The table lists the density, formation energy and mean nearest-neighbour distance of 15 crystals of space group I-4m2, calculated with LDA in GPAW 26.7.0. The mean atomic mass is not a result of the calculations but follows from the formula.

| crystal | density (g/cm³) | mean atomic mass (u) | formation energy (eV/atom) | mean nearest-neighbour distance (Å) |
|---|---|---|---|---|
| GeBi2Te2Se2 | 7.6 | 129 | −0.1098 | 2.8535 |
| GeSb2Te2Se2 | 6.5 | 104 | −0.0606 | 2.8178 |
| CdHg2Te3 | 7.5 | 149 | −0.2266 | 2.7751 |
| Sc2GeTe2Se2 | 5.6 | 82 | −0.9820 | 2.7258 |
| GeSb2S4 | 4.8 | 63 | −0.2913 | 2.6547 |
| Sc2GeTe2S2 | 5.0 | 69 | −1.0582 | 2.6478 |
| AlIn2Sb2As | 5.4 | 96 | −0.1400 | 2.6375 |
| In2BSb3 | 6.2 | 101 | 0.2758 | 2.5572 |
| Sc2GeS4 | 3.6 | 42 | −1.5308 | 2.5136 |
| In2CuAsSe2 | 5.9 | 88 | −0.3326 | 2.4816 |
| ZnCd2SeS2 | 5.2 | 72 | −0.6870 | 2.4217 |
| Ga3As2P | 5.0 | 65 | −0.3331 | 2.4014 |
| Zn2BeSe3 | 5.3 | 63 | −0.7001 | 2.3176 |
| GaB2P3 | 3.7 | 31 | −0.2331 | 2.0410 |
| LaLuV2O8 | 5.7 | 45 | −3.2942 | 1.7947 |

- In general, the mean atomic mass is higher where the mean nearest-neighbour distance is larger.
- Compared with In2CuAsSe2, GeSb2S4 goes against the tendency. Its mean nearest-neighbour distance is larger (2.6547 Å against 2.4816 Å), but its mean atomic mass is lower (63 u against 88 u).
- Another exception concerns Sc2GeTe2Se2 and In2BSb3. The mean nearest-neighbour distance of Sc2GeTe2Se2 is larger (2.7258 Å against 2.5572 Å), but its mean atomic mass is lower (82 u against 101 u for In2BSb3).
- The values of mean nearest-neighbour distance span from 2.8535 Å for GeBi2Te2Se2 down to 1.7947 Å for LaLuV2O8.